The table below lists the shear modulus, Poisson's ratio and band gap of 6 crystals of space group Fmm2, which I calculated with PBEsol in Quantum ESPRESSO.

```
crystal      shear modulus (GPa)  Poisson's ratio  band gap (eV)
Mg2Hg2Se3S                    15           0.3672            0.6
Mg2Cd2Te3Se                   13           0.3552            1.3
Si3Sn                         34           0.2870            0.0
Si2GeSn                       32           0.2847            0.0
Si2SnC                        52           0.2765            0.0
Cs2SnBr3Cl3                    6           0.2628            1.6
```

As a rule in this table, a larger band gap goes together with a lower shear modulus. Taking only the 3 crystals that contain silicon, I get a mean band gap of 0.0 eV, against 1.2 eV for all other entries.